**Minimum direct gaps of crystals of three elements**

We ran LDA in CP2K on 9 crystals of three elements. What came out is the minimum direct gaps you see in the table. Before these runs, the structures had already been relaxed, using r2SCAN. Everything is calculated except the mean atomic mass. That one you read off the formula.

```
crystal	structure	minimum direct gap (eV)	mean atomic mass (u)
KHF2	I4/mcm	7.05	19.53
MgInBr3	Pnma	2.37	75.77
Cs2SnCl6	Fm-3m	2.44	66.36
AlIn2N3	P3m1	0.39	49.77
CaMoO4	I4_1/a	3.32	33.34
Cd5Se2S3	Cm	0.50	81.62
Cs2SnBr6	Fm-3m	1.20	95.99
LaVO4	I4_1/amd	2.90	42.31
Al6Sb5P	Pmm2	0.67	66.81
```

For the minimum direct gap, the two ends are KHF2 at 7.05 eV and AlIn2N3 at 0.39 eV. Now compare the mean atomic mass with the minimum direct gap. A higher mean atomic mass mostly comes with a smaller minimum direct gap. Here's an exception. The mean atomic mass of MgInBr3, 75.77 u, is higher than the 49.77 u of AlIn2N3. Even so, the minimum direct gap of MgInBr3 is larger: 2.37 eV, where AlIn2N3 has 0.39 eV.